# Crystals that contain bismuth: calculated band gap and effective electron mass

Using VASP at the r2SCAN level, the band gap and effective electron mass were computed for 10 crystals that contain bismuth, and the table below reports them. Structural relaxation was carried out earlier with r2SCAN+D3(BJ), and the relaxed structures served as input for these calculations.

```json
[
  {"crystal": "BiSCl (Pnma)", "band gap (eV)": 2.157, "electron mass (mₑ)": 0.67},
  {"crystal": "Bi4Te2SeS3 (Pm)", "band gap (eV)": 1.283, "electron mass (mₑ)": 0.18},
  {"crystal": "BiSbS3 (Cm)", "band gap (eV)": 1.157, "electron mass (mₑ)": 0.29},
  {"crystal": "Bi4Te2Se3S (Pm)", "band gap (eV)": 1.136, "electron mass (mₑ)": 0.16},
  {"crystal": "Bi2Sb4Te3Se6 (C2/m)", "band gap (eV)": 0.595, "electron mass (mₑ)": 0.13},
  {"crystal": "Bi2Te2S (R-3m)", "band gap (eV)": 0.577, "electron mass (mₑ)": 0.11},
  {"crystal": "Bi2Te2Se (R-3m)", "band gap (eV)": 0.522, "electron mass (mₑ)": 0.11},
  {"crystal": "Bi2Sb2Te5Se (R3m)", "band gap (eV)": 0.471, "electron mass (mₑ)": 0.16},
  {"crystal": "BiSbTe2Se (Pm)", "band gap (eV)": 0.386, "electron mass (mₑ)": 0.17},
  {"crystal": "BiSbTe2Se (P2/m)", "band gap (eV)": 0.313, "electron mass (mₑ)": 0.10}
]
```

Comparing the columns shows that a larger band gap mostly accompanies a larger effective electron mass, even if the pattern has exceptions. A counterexample appears with BiSbTe2Se (Pm) and Bi2Sb4Te3Se6: with 0.17 mₑ against 0.13 mₑ, BiSbTe2Se (Pm) has the larger effective electron mass, and still its band gap is smaller, at 0.386 eV compared with 0.595 eV. The 5 crystals that contain sulfur have a mean band gap of 1.262 eV, while the remaining crystals average 0.457 eV.